# Computed electron affinity and minimum direct gap of films with (11-20) faces

Calculations with LDA in GPAW were carried out for 9 films with (11-20) faces. The table lists the resulting electron affinity and minimum direct gap. Structural relaxation had been done separately, with r2SCAN.

\begin{tabular}{lrrrr}
\hline
crystal & crystal structure & film & electron affinity (eV) & minimum direct gap (eV) \\
\hline
LaLuO3(11-20) & P3m1 & 7.5 Å & 1.7 & 3.02 \\
Ca2PI(11-20) & R-3m & 12.9 Å & 2.7 & 1.41 \\
Ca3SeS2(11-20) & P-6m2 & 4.0 Å & 2.8 & 2.66 \\
GaBN2(11-20) & P3m1 & 8.6 Å & 3.3 & 2.16 \\
MgZnO2(11-20) & P-6m2 & 3.5 Å & 3.7 & 2.84 \\
PbTe(11-20) & NiAs type & 13.5 Å & 4.0 & 0.75 \\
GeSn2Te2Se(11-20) & P3m1 & 6.4 Å & 4.2 & 0.93 \\
CdSiTeC(11-20) & R3m & 5.8 Å & 4.7 & 0.77 \\
AlGa2Sb2As(11-20) & P3m1 & 6.4 Å & 4.9 & 0.40 \\
\hline
\end{tabular}

The upper end of the minimum direct gap range was 3.02 eV, for LaLuO3(11-20). The lower end was 0.40 eV, for AlGa2Sb2As(11-20). In most cases, the crystals with the larger electron affinity showed the smaller minimum direct gap. MgZnO2(11-20) and Ca2PI(11-20) went against this trend. MgZnO2(11-20) had the larger electron affinity of the two (3.7 eV against 2.7 eV), yet its minimum direct gap was larger: 2.84 eV against 1.41 eV. The mean minimum direct gap was 0.82 eV among the 3 crystals that contain tellurium and 2.08 eV among the rest.